The table below lists the band gap and formation energy of 10 crystals of space group Cm, as calculated with rev-vdW-DF2 in Quantum ESPRESSO.

| crystal | band gap (eV) | formation energy (eV/atom) |
|---|---|---|
| BiSbS4 | 0.91 | -0.37 |
| W4TeSe4S3 | 0.85 | -0.62 |
| W3MoTe4Se4 | 0.82 | -0.31 |
| Ga3In5S8 | 0.72 | -0.64 |
| Bi6Te3Se4S2 | 0.71 | -0.32 |
| Sn4Se5S3 | 0.58 | -0.39 |
| Ge2Bi3SbTe8 | 0.31 | -0.15 |
| GaAgTeSe | 0.00 | -0.11 |
| Nb4TeSe4S3 | 0.00 | -0.93 |
| ReMoSe4 | 0.00 | -0.42 |

No clear relation between formation energy and band gap is apparent in this table. A distinction can be drawn between the 6 crystals that contain sulfur, with a mean band gap of 0.63 eV, and the rest, with 0.28 eV.